# Calculated maximum zone-centre phonon frequency without LO shift, density, effective hole mass and minimum optical phonon frequency for crystals that contain aluminium

Listed below are 15 crystals that contain aluminium. Their maximum zone-centre phonon frequency without LO shift, density, effective hole mass and minimum optical phonon frequency were calculated in CP2K with PBE+D3.

```
crystal,"max. phonon at Γ, no LO shift (cm⁻¹)",density (g/cm³),hole mass (mₑ),min. optical phonon at Γ (cm⁻¹)
GaAlAs2 (P-4m2),364.5,4.39,0.14,-95.3
GaAlSb2 (P-4m2),320.5,4.76,0.08,-50.9
AlInCu2Te4 (I-4),299.7,5.59,0.14,24.3
LiAlBr4 (P-4m2),334.6,3.90,0.50,26.6
Al2TeSe (R3m),445.9,3.81,0.38,56.1
Al4SbAs3 (Amm2),373.6,3.80,0.22,56.5
Al2SbAs (P3m1),354.3,3.94,0.22,56.8
AlGa2As2P (I-4m2),387.0,4.29,0.16,57.1
AlGaInAs3 (Cm),346.2,4.81,0.08,59.1
Al2SbAs (R3m),355.7,3.95,0.19,60.7
Al2CuAgS4 (I-4),454.5,3.77,0.86,68.2
Al4SbAsP2 (Pmm2),399.8,3.27,0.37,71.3
Al2SeS (R3m),477.4,2.93,0.54,76.5
AlBSbAs (R3m),589.9,4.64,0.21,78.9
Al2AsP (P3m1),415.9,3.03,0.35,87.3
```

Mostly, a crystal with a higher density has a smaller effective hole mass. An exception is LiAlBr4: its density is higher than that of Al2AsP (3.90 g/cm³ against 3.03 g/cm³), yet its effective hole mass is larger (0.50 mₑ against 0.35 mₑ). Similar density, different effective hole mass: Al2TeSe has 3.81 g/cm³ and 0.38 mₑ, Al2CuAgS4 has 3.77 g/cm³ and 0.86 mₑ. The 4 crystals that contain gallium have a mean effective hole mass of 0.12 mₑ, the others 0.36 mₑ. Phonon frequencies listed as negative are imaginary. Where they occur, the structure is not stable in this form. Whether each of these crystals can be made is not shown by such calculations, and some are known only on paper.